Listed are 18 crystals that contain oxygen together with their shear modulus, bulk modulus and minimum optical phonon frequency. The numbers come from calculations with SevenNet-l3i5, run in SevenNet 0.13.0.

```
crystal	shear modulus (GPa)	bulk modulus (GPa)	min. optical phonon at Γ (cm⁻¹)
GaCoO3 (cubic perovskite)	32.5	198	-321
ZrTeO4 (Cmmm)	63.5	155	-311
Ce2TiO6 (P-3m1)	69.2	183	-243
In2CdSnO6 (P-6m2)	27.1	112	-131
CsHf2AlS5O (Amm2)	30.4	61	12
Cu5Au3O4 (C2)	5.4	89	15
CaZn3O4 (P3m1)	23.4	108	29
TaSbO5 (Amm2)	65.0	178	35
Ta2CdO6 (P4_2/mnm)	69.8	184	39
La2AlRuO6 (R-3)	43.4	179	55
Lu4Ti3O12 (R-3)	85.9	159	57
GdAlGa2O6 (Cm)	51.7	125	65
Ba3ZrSn2O9 (P4/mmm)	89.6	143	72
Zr3NbO8 (Amm2)	46.7	165	73
AlInO3 (C2/m)	61.3	139	77
Ga2InBiO6 (R3)	52.6	148	104
Mg2Pt3O8 (R-3m)	31.3	117	117
SiGeO4 (Cmmm)	154.6	241	190
```

By and large, the shear modulus and the bulk modulus rise together here: where the shear modulus is higher, the bulk modulus is usually higher too. A case that breaks the pattern is Ba3ZrSn2O9. Its shear modulus of 89.6 GPa is higher than the 32.5 GPa of GaCoO3, and yet its bulk modulus, at 143 GPa, is lower than the 198 GPa of GaCoO3. The highest bulk modulus in the table belongs to SiGeO4, at 241 GPa. At the other end, CsHf2AlS5O has the lowest bulk modulus, at 61 GPa.

Negative values in this phonon table are how imaginary frequencies are listed. If one appears, the crystal is not stable in the structure given here. These results do not show that every listed crystal can be made. Several may exist only on paper.